Results for crystals that contain chlorine: band gaps

For 9 crystals that contain chlorine, we calculated the band gaps with WC, using Quantum ESPRESSO 7.5. The results are collected in the following table. For the geometry, we used structures that had already been relaxed with r2SCAN. The mean atomic mass is taken from the formula of each crystal rather than from the calculations.

```
crystal,structure,band gap (eV),mean atomic mass (u)
KBe2BCl2O3,R32,5.70,20.76
Na3BrCl2,I4/mmm,4.59,36.63
CsK2NaCl4,Amm2,3.90,46.99
Cs2TeCl6,Fm-3m,2.64,67.35
CsTlCl3,Fm-3m,0.92,88.73
RbSe3Cl,R3m,0.89,71.57
CsRbTl2Cl6,F-43m,0.88,83.98
Cs2WCl6,Fm-3m,0.00,73.60
HfTiCl6,Fm-3m,0.00,54.88
```

In most cases, the crystal with the larger band gap has the lower mean atomic mass. An exception: CsTlCl3 has a band gap of 0.92 eV and HfTiCl6 one of 0.00 eV, so the band gap of CsTlCl3 is larger. Even so, the mean atomic mass of CsTlCl3 (88.73 u) is higher than that of HfTiCl6 (54.88 u). Bear in mind that some of these crystals exist only on paper, and calculations like these don't show which ones can be made.